This table covers 12 crystals of space group P-62m that contain nickel. Its columns hold the volume per atom and lattice parameter c, which we obtain from PBEsol calculations in the unnamed plane-wave code.

| crystal | volume per atom (Å³) | c (Å) |
|---|---|---|
| TiCdNi | 14.9 | 2.81 |
| ThInNi | 20.8 | 4.13 |
| Zr3Al3NiCu2 | 16.0 | 3.93 |
| ThNiPb | 22.0 | 4.26 |
| Ni6Ge2P | 11.3 | 3.15 |
| TiTlNi | 15.9 | 3.16 |
| TiNiSi | 12.9 | 3.59 |
| Al2Ni | 13.2 | 2.90 |
| HfGaNi | 15.0 | 3.37 |
| TiNiGe | 13.5 | 3.67 |
| Sc3Al3Ga2Ni | 16.7 | 4.00 |
| TiGaNi | 13.4 | 3.11 |

The lattice parameter c ranges from 2.81 Å for TiCdNi to 4.26 Å for ThNiPb. Where the volume per atom is larger, the lattice parameter c tends to be larger too. Compare TiCdNi and TiNiSi. The volume per atom of TiCdNi is larger, 14.9 Å³ against 12.9 Å³, but its lattice parameter c is smaller: 2.81 Å against 3.59 Å.